The table lists the density, formation energy and volume per atom of 9 crystals that contain arsenic, as calculated with revPBE+D3(BJ) in CP2K.

| crystal | structure | density (g/cm³) | formation energy (eV/atom) | volume per atom (Å³) |
|---|---|---|---|---|
| Zn2As2O7 | C2/m | 4.850 | -1.051 | 12.219 |
| AlB2AsN2 | Cm | 2.797 | -0.489 | 14.994 |
| GaB6Sb2As5 | R3m | 5.673 | 0.176 | 15.737 |
| Al3Sb3As4N2 | P3m1 | 5.003 | 0.150 | 21.406 |
| Al6GaSb2As5 | R3m | 4.199 | -0.245 | 24.005 |
| GaIn6Sb2As5 | R3m | 5.570 | -0.081 | 29.318 |
| GaIn2Sb2As | Cm | 5.630 | -0.080 | 30.372 |
| SnPbAs2 | R3m | 5.927 | 0.139 | 33.323 |
| K4ZnAsP | R3m | 2.252 | -0.383 | 34.511 |

A tendency can be seen for the density to be higher in crystals whose formation energy is higher. An exception is found for Al3Sb3As4N2 and GaIn2Sb2As: the formation energy of Al3Sb3As4N2 is higher (0.150 eV/atom against -0.080 eV/atom), yet its density is lower (5.003 g/cm³ against 5.630 g/cm³). The highest density in the table is found for SnPbAs2 (5.927 g/cm³), the lowest for K4ZnAsP (2.252 g/cm³). The mean density is 5.215 g/cm³ for the 5 crystals that contain antimony and 3.956 g/cm³ for all others.